This table holds calculated effective electron mass, volume per atom and effective hole mass for 19 crystals that contain aluminium. The method was r2SCAN, run in VASP 6.6.1. One column is different: the mean atomic mass is taken from the formula, not from the calculations.

| crystal | electron mass (mₑ) | volume per atom (Å³) | hole mass (mₑ) | mean atomic mass (u) |
|---|---|---|---|---|
| YAlO3 (cubic perovskite) | 0.47 | 9.966 | 0.752 | 33 |
| LuAl2InO6 (R3) | 0.39 | 10.144 | 2.187 | 44 |
| Sc3Al3Ga5BN12 (P31m) | 0.27 | 11.374 | 0.756 | 31 |
| ScAl2GaN4 (Cm) | 0.30 | 11.655 | 2.319 | 28 |
| ScAlBi2O6 (P4/mmm) | 0.19 | 11.950 | 1.443 | 59 |
| Sc3Al3GaIn4BN12 (P3) | 0.22 | 12.630 | 0.764 | 38 |
| ScAl3In2N6 (P3m1) | 0.27 | 12.794 | 0.667 | 37 |
| Al5AsP3N (R3m) | 0.23 | 18.777 | 0.365 | 32 |
| Al2BAs3 (P3m1) | 0.12 | 19.874 | 0.244 | 48 |
| Al5GaP6 (P3m1) | 0.33 | 20.449 | 0.358 | 33 |
| Al3Ga2InP6 (Pm) | 0.35 | 21.200 | 0.329 | 43 |
| GaAlAs2 (Cm) | 0.13 | 22.813 | 0.233 | 62 |
| Al5In3As4P4 (P1) | 0.35 | 23.491 | 0.282 | 56 |
| AlGaInAs3 (Imm2) | 0.07 | 24.589 | 0.157 | 73 |
| Al2In4SbP5 (Cm) | 0.12 | 25.226 | 0.208 | 66 |
| Al2TeSe4 (I4/m) | 0.72 | 26.870 | 0.951 | 71 |
| AlIn3SbAsP2 (Ima2) | 0.07 | 27.211 | 0.140 | 79 |
| AlGaIn6Se8 (Amm2) | 0.44 | 28.296 | 0.439 | 89 |
| AlGa2In2Sb5 (C222_1) | 0.03 | 31.455 | 0.067 | 100 |

Compare the volume per atom with the mean atomic mass. In most cases the crystal whose volume per atom is larger also has the higher mean atomic mass. Al5AsP3N and LuAl2InO6 break the pattern. With 18.777 Å³ against 10.144 Å³, Al5AsP3N has the larger volume per atom. Its mean atomic mass of 32 u is lower than the 44 u of LuAl2InO6.

The mean volume per atom is 10.687 Å³ for the 3 crystals that contain oxygen, and 21.169 Å³ for the rest. AlGa2In2Sb5 has the largest volume per atom in the table, at 31.455 Å³. YAlO3 has the smallest volume per atom, at 9.966 Å³.